### Calculated band gaps of crystals of space group P-3m1

This report covers 8 crystals of space group P-3m1. Their band gaps were obtained from PBE0@PBE calculations carried out in GPAW and are given in the following table. The geometries were not relaxed in the present calculations. They had been relaxed earlier with PBE. Unlike the other columns, the mean atomic mass was not calculated but derived from the formula.

| crystal | mean atomic mass (u) | band gap (eV) |
|---|---|---|
| BaMg2Sb2 | 85.89 | 2.0 |
| CsTlI2 | 147.77 | 4.4 |
| CsTlBr2 | 124.27 | 4.8 |
| La2SO2 | 68.38 | 5.2 |
| CsTlCl2 | 102.05 | 5.3 |
| Rb2Al2Bi2O7 | 58.07 | 5.4 |
| SiGeO4 | 27.45 | 6.4 |
| K3BrCl2 | 44.68 | 6.5 |

On the whole, mean atomic mass and band gap move in opposite directions across the table, although individual crystals depart from this. CsTlBr2 and BaMg2Sb2 form an exception: the higher mean atomic mass belongs to CsTlBr2 (124.27 u, compared with 85.89 u), whereas its band gap (4.8 eV) is larger than that of BaMg2Sb2 (2.0 eV).